**Crystals that contain magnesium: bulk modulus and mean nearest-neighbour distance**

Calculations with AFQMC in the unnamed code with VASP 6.6.1 gave the bulk modulus and mean nearest-neighbour distance of the 6 crystals that contain magnesium listed here.

```json
[
  {"crystal": "MgSe", "structure": "rock salt", "bulk modulus (GPa)": 70.12, "mean nearest-neighbour distance (Å)": 2.725},
  {"crystal": "MgS", "structure": "rock salt", "bulk modulus (GPa)": 82.80, "mean nearest-neighbour distance (Å)": 2.593},
  {"crystal": "MgSe", "structure": "zinc blende", "bulk modulus (GPa)": 52.58, "mean nearest-neighbour distance (Å)": 2.567},
  {"crystal": "Mg2C", "structure": "antifluorite", "bulk modulus (GPa)": 94.95, "mean nearest-neighbour distance (Å)": 2.353},
  {"crystal": "MgO", "structure": "CsCl type", "bulk modulus (GPa)": 165.50, "mean nearest-neighbour distance (Å)": 2.275},
  {"crystal": "MgBeC", "structure": "half-Heusler", "bulk modulus (GPa)": 132.83, "mean nearest-neighbour distance (Å)": 2.132}
]
```

The largest mean nearest-neighbour distance was found for MgSe (rock salt), at 2.725 Å. The smallest mean nearest-neighbour distance belonged to MgBeC, at 2.132 Å. A higher bulk modulus generally went together with a smaller mean nearest-neighbour distance. MgSe (rock salt) and MgSe (zinc blende) did not follow this tendency. MgSe (rock salt) had the higher bulk modulus of the two (70.12 GPa against 52.58 GPa), but its mean nearest-neighbour distance of 2.725 Å was larger than the 2.567 Å of MgSe (zinc blende).